# Results for crystals that contain lead: band gap and effective electron mass

Calculated band gap and effective electron mass are given for 8 crystals that contain lead. The calculations used r2SCAN and were run in VASP. The crystal structures had been relaxed with rev-vdW-DF2 before these calculations. Unlike the other columns, the mean atomic mass is obtained from the formula and not computed.

| crystal | structure | mean atomic mass (u) | band gap (eV) | electron mass (mₑ) |
|---|---|---|---|---|
| SnPb3I8 | P3m1 | 146.29 | 2.311 | 0.4 |
| SnPb2TeSe2 | P3m1 | 136.44 | 0.462 | 0.1 |
| HgPbSeS | P6_3mc | 129.71 | 0.872 | 0.3 |
| SnPbI2Br2 | Pm | 123.25 | 2.075 | 0.4 |
| ZnPbSeS | P6_3mc | 95.90 | 0.912 | 0.3 |
| SnPbO2 | P4mm | 89.48 | 0.924 | 0.3 |
| BePbSeS | P6_3mc | 81.81 | 0.535 | 0.4 |
| BePbF4 | Pnma | 48.70 | 5.769 | 0.8 |

Of the crystals listed, BePbF4 has the largest band gap, at 5.769 eV, and SnPb2TeSe2 the smallest, at 0.462 eV. The effective electron mass and the band gap broadly rise together: a larger effective electron mass usually comes with a larger band gap. A counterexample is BePbSeS against SnPbO2: its effective electron mass is larger (0.4 mₑ against 0.3 mₑ), but its band gap of 0.535 eV is smaller than the 0.924 eV of SnPbO2. Splitting the table by whether the crystals contain selenium gives mean band gaps of 0.695 eV for those 4 crystals and 2.770 eV for the others.